Listed are 10 crystals of space group Pm with their mean nearest-neighbour distance and lattice parameter b, as calculated with PBE+D3(BJ) in VASP. Mean atomic masses are taken from the formulas, not from the calculations.

```
crystal      mean atomic mass (u)  mean nearest-neighbour distance (Å)   b (Å)
Re3MoSe4S4                  91.56                                 2.43  3.1385
Nb2W2TeSeS6                 79.37                                 2.45  3.2920
W4Te3S5                    106.54                                 2.49  3.2794
PtSnTeSeS2                  97.41                                 2.54  3.8076
W3MoTe2Se6                 114.71                                 2.58  3.3117
Sb8Se5S7                    79.67                                 2.59  3.8976
W3MoTe6S2                  123.10                                 2.59  3.3633
Sn4Te2SeS5                  80.78                                 2.67  3.7587
Sn4TeSe6S                   92.36                                 2.72  3.8378
SnTeS                       92.79                                 2.73  3.8644
```

The lattice parameter b and the mean nearest-neighbour distance largely follow each other: a larger lattice parameter b usually comes with a larger mean nearest-neighbour distance. PtSnTeSeS2 departs from this. Its lattice parameter b is larger than that of W3MoTe6S2 (3.8076 Å against 3.3633 Å), yet its mean nearest-neighbour distance is smaller (2.54 Å against 2.59 Å).